# Table of elastic constant C44, longitudinal speed of sound and formation energy: crystals that contain molybdenum

Listed here are the elastic constant C44, longitudinal speed of sound and formation energy of 14 crystals that contain molybdenum, as obtained from MACE-MPA-0 calculations run in MACE. It should be remembered that not all of these crystals need be makeable. The calculations do not decide this, and some exist only on paper.

| crystal | C44 (GPa) | longitudinal speed of sound (km/s) | formation energy (eV/atom) |
|---|---|---|---|
| Hf3MoC4 (Pm-3m) | 186.6 | 7.072 | -0.7041 |
| MoSi2 (I4/mmm) | 154.3 | 8.800 | -0.5068 |
| CrMo2N3 (R-3) | 193.6 | 8.894 | -0.4058 |
| MoSiAs (P4/nmm) | 97.1 | 6.457 | -0.3135 |
| Ti2NiMo (P4/mmm) | 35.5 | 5.268 | -0.2844 |
| TiAl3Co3Mo (R-3m) | 48.9 | 5.979 | -0.2182 |
| NbAlMo (P3m1) | 43.6 | 6.001 | -0.1779 |
| TiCo6Mo (P-6m2) | 69.7 | 5.980 | -0.1439 |
| Rh8Mo (I4/mmm) | 179.9 | 6.300 | -0.1142 |
| NbMo3 (R-3m) | 133.0 | 6.597 | -0.0662 |
| AlCoMo2 (F-43m) | 75.8 | 6.128 | -0.0461 |
| NiCuPtMo9 (P4mm) | 86.2 | 5.478 | 0.0595 |
| CuAgIrMo (P3m1) | 35.6 | 4.197 | 0.0979 |
| CoCu2Mo (P4mm) | 97.3 | 4.853 | 0.1358 |

There is a tendency for the formation energy to be lower when the longitudinal speed of sound is higher. Compare NbMo3 with Ti2NiMo. The longitudinal speed of sound of NbMo3 is higher (6.597 km/s against 5.268 km/s), while its formation energy is higher (-0.0662 eV/atom against -0.2844 eV/atom), contrary to the tendency. Of the crystals in the table, CoCu2Mo has the highest formation energy (0.1358 eV/atom) and Hf3MoC4 the lowest (-0.7041 eV/atom).